This table covers 15 crystals that contain sulfur. The columns give minimum direct gaps, calculated with PBEsol0 in PySCF. These calculations start from structures relaxed with another method, PBEsol. Unlike the other values, the mean atomic mass is fixed by the formula.

| crystal | structure | mean atomic mass (u) | minimum direct gap (eV) |
|---|---|---|---|
| Pb2SeS | P3m1 | 131.36 | 2.22 |
| AgAuS | Cmcm | 112.30 | 1.64 |
| KAuS | Cmcm | 89.38 | 3.54 |
| BaSn2PbS4 | C2/m | 88.77 | 1.97 |
| Cd4TeS3 | P3m1 | 84.18 | 1.06 |
| Cd2SeS | P6_3mc | 83.96 | 2.05 |
| Cd2SeS | P3m1 | 83.96 | 2.10 |
| Zn2CdHgS4 | P3m1 | 71.50 | 2.18 |
| ZnCd3S4 | P-4m2 | 66.36 | 2.74 |
| TaCu3S4 | P-43m | 62.48 | 3.99 |
| GaInS2 | Pmn2_1 | 62.17 | 3.16 |
| Zn2SeS | P6_3mc | 60.45 | 3.01 |
| ZnS | zinc blende | 48.72 | 3.83 |
| AgCSN | P6_3mc | 41.49 | 3.69 |
| CuCSN | P6_3mc | 30.41 | 3.97 |

Sorted by mean atomic mass, the crystals show a mostly falling minimum direct gap. A crystal with a higher mean atomic mass usually has a smaller minimum direct gap. Compare KAuS and Zn2CdHgS4. For KAuS, the mean atomic mass is 89.38 u, for Zn2CdHgS4 it is 71.50 u. So the mean atomic mass of KAuS is higher. But the minimum direct gap of KAuS, 3.54 eV, is larger than that of Zn2CdHgS4, 2.18 eV.